# Band gaps for a set of crystals of space group Pmn2_1

The table below lists the band gaps of 10 crystals of space group Pmn2_1, calculated with G0W0@PBE in VASP 6.6.1. Prior to these calculations, the geometries were relaxed using another method, PBEsol. The mean atomic mass in the table is not a result of the calculations but follows directly from the formula.

```
crystal	mean atomic mass (u)	band gap (eV)
Si3Ge	39.22	1.0
AlInSe2	74.94	1.6
OsTeSe	132.27	0.6
InBN2	38.41	1.9
BeCdO2	38.36	2.0
ScBN2	20.95	1.8
Al2SbAs	62.66	1.3
ScHO2	19.49	6.9
GaInN2	53.14	1.0
OsSnO	108.31	0.5
```

The largest band gap in the table is found for ScHO2 (6.9 eV), and the smallest band gap for OsSnO (0.5 eV). Where a crystal has a larger band gap than another, its mean atomic mass is in most cases lower. Exceptions exist, such as AlInSe2 compared with Si3Ge. The band gap of AlInSe2 (1.6 eV) is larger than that of Si3Ge (1.0 eV), but its mean atomic mass (74.94 u) is higher than 39.22 u.